The table lists the effective electron mass, effective hole mass and volume per atom of 7 crystals of three elements. All values were calculated with PBEsol in Quantum ESPRESSO.

| crystal | structure | electron mass (mₑ) | hole mass (mₑ) | volume per atom (Å³) |
|---|---|---|---|---|
| NaBO2 | P2_1/c | 0.6 | 2.9 | 13.2 |
| NaGaH4 | P4_2/nmc | 0.4 | 0.8 | 12.3 |
| CaLi4N2 | I4_1/amd | 0.3 | 3.3 | 12.6 |
| Mg6SeS5 | P3m1 | 0.2 | 0.7 | 23.1 |
| Mg3ZnSe4 | P3m1 | 0.2 | 0.4 | 25.1 |
| ZnCd4Te5 | R3m | 0.1 | 0.1 | 33.0 |
| Ga5As3P2 | Imm2 | 0.1 | 0.1 | 21.6 |

There is an inverse tendency between volume per atom and effective hole mass. Crystals with a larger volume per atom mostly show a smaller effective hole mass. An example against the trend is Mg3ZnSe4. Its volume per atom of 25.1 Å³ exceeds the 21.6 Å³ of Ga5As3P2. Its effective hole mass of 0.4 mₑ is nonetheless larger than that of Ga5As3P2, which is 0.1 mₑ. The volume per atom of ZnCd4Te5 is the largest in this set, at 33.0 Å³. At the other end, NaGaH4 has a volume per atom of 12.3 Å³.